Each row holds one of 19 crystals that contain calcium, with its mean nearest-neighbour distance and formation energy as calculated by AM05 in VASP.

```json
[
  {"crystal": "CaHfNi2C2", "structure": "P-4m2", "mean nearest-neighbour distance (Å)": 2.00, "formation energy (eV/atom)": -0.275},
  {"crystal": "CaGeN2", "structure": "R-3m", "mean nearest-neighbour distance (Å)": 1.90, "formation energy (eV/atom)": -0.126},
  {"crystal": "CaZn2Pb2", "structure": "P4/nmm", "mean nearest-neighbour distance (Å)": 2.88, "formation energy (eV/atom)": -0.091},
  {"crystal": "CaZn2Ga2", "structure": "P4/nmm", "mean nearest-neighbour distance (Å)": 2.63, "formation energy (eV/atom)": -0.344},
  {"crystal": "CaZnPI", "structure": "R3m", "mean nearest-neighbour distance (Å)": 2.69, "formation energy (eV/atom)": -0.915},
  {"crystal": "CaZn2Si2", "structure": "P4/nmm", "mean nearest-neighbour distance (Å)": 2.57, "formation energy (eV/atom)": -0.291},
  {"crystal": "CaAgAs", "structure": "P-62m", "mean nearest-neighbour distance (Å)": 2.80, "formation energy (eV/atom)": -0.789},
  {"crystal": "Ca3Ag3AsP2", "structure": "P-62m", "mean nearest-neighbour distance (Å)": 2.74, "formation energy (eV/atom)": -0.786},
  {"crystal": "CaNi2P2", "structure": "I4/mmm", "mean nearest-neighbour distance (Å)": 2.40, "formation energy (eV/atom)": -0.930},
  {"crystal": "CaSnN2", "structure": "R-3m", "mean nearest-neighbour distance (Å)": 2.04, "formation energy (eV/atom)": 0.119},
  {"crystal": "CaCN2", "structure": "R-3m", "mean nearest-neighbour distance (Å)": 1.54, "formation energy (eV/atom)": -0.900},
  {"crystal": "CaPbP", "structure": "P-6m2", "mean nearest-neighbour distance (Å)": 2.96, "formation energy (eV/atom)": -0.315},
  {"crystal": "CaLiPb", "structure": "P-6m2", "mean nearest-neighbour distance (Å)": 3.01, "formation energy (eV/atom)": -0.453},
  {"crystal": "CaPbPBr", "structure": "Pmm2", "mean nearest-neighbour distance (Å)": 2.73, "formation energy (eV/atom)": -0.750},
  {"crystal": "CaLiGa", "structure": "P-6m2", "mean nearest-neighbour distance (Å)": 2.92, "formation energy (eV/atom)": -0.228},
  {"crystal": "CaZn2Ge2", "structure": "P4/nmm", "mean nearest-neighbour distance (Å)": 2.63, "formation energy (eV/atom)": -0.347},
  {"crystal": "CaLiSn", "structure": "P-6m2", "mean nearest-neighbour distance (Å)": 2.97, "formation energy (eV/atom)": -0.552},
  {"crystal": "CaMgPI", "structure": "R3m", "mean nearest-neighbour distance (Å)": 2.81, "formation energy (eV/atom)": -1.107},
  {"crystal": "CaIrSi3", "structure": "I4mm", "mean nearest-neighbour distance (Å)": 2.49, "formation energy (eV/atom)": -0.677}
]
```

- The table's highest formation energy belongs to CaSnN2 (0.119 eV/atom), its lowest to CaMgPI (-1.107 eV/atom).
- The formation energy varies without any clear dependence on the mean nearest-neighbour distance.
- The 6 crystals that contain phosphorus have a mean formation energy of -0.800 eV/atom. The others average -0.381 eV/atom.